Table of density of states near the Fermi level and Fermi velocity for crystals that contain copper

The values below are calculated, not measured. They give the density of states near the Fermi level and Fermi velocity of 7 crystals that contain copper, from TM runs in VASP. Before these calculations, all structures had been relaxed with r2SCAN. The mean atomic mass is not a calculated result. It follows from the formula.

```
crystal      structure  DOS within 0.2 eV of the Fermi level (states/eV per atom)  mean Fermi velocity (×10⁵ m/s)  mean atomic mass (u)
Cu2Ge     antifluorite                                                        0.4                          10.306                    67
ZnGaCuIr         I-4m2                                                        0.3                           7.245                    98
ZnNiCu2         P4/mmm                                                        0.3                           6.605                    63
InNiCu2         P4/mmm                                                        0.5                           5.980                    75
TaAlCu2         P4/mmm                                                        0.5                           5.976                    84
AlNiCu2         P4/mmm                                                        0.5                           5.535                    53
NiCu2Pt         P4/mmm                                                        1.2                           2.828                    95
```

The Fermi velocity ranges from 2.828 ×10⁵ m/s for NiCu2Pt to 10.306 ×10⁵ m/s for Cu2Ge. The density of states near the Fermi level and the Fermi velocity tend to move in opposite ways. A higher density of states near the Fermi level usually comes with a lower Fermi velocity.

ZnNiCu2 and Cu2Ge are a counterexample. With 0.4 states/eV per atom against 0.3 states/eV per atom, Cu2Ge has the higher density of states near the Fermi level. But its Fermi velocity is higher: 10.306 ×10⁵ m/s, against 6.605 ×10⁵ m/s for ZnNiCu2. Of the crystals here, 4 contain nickel. For them the mean Fermi velocity is 5.237 ×10⁵ m/s, against 7.842 ×10⁵ m/s for the others.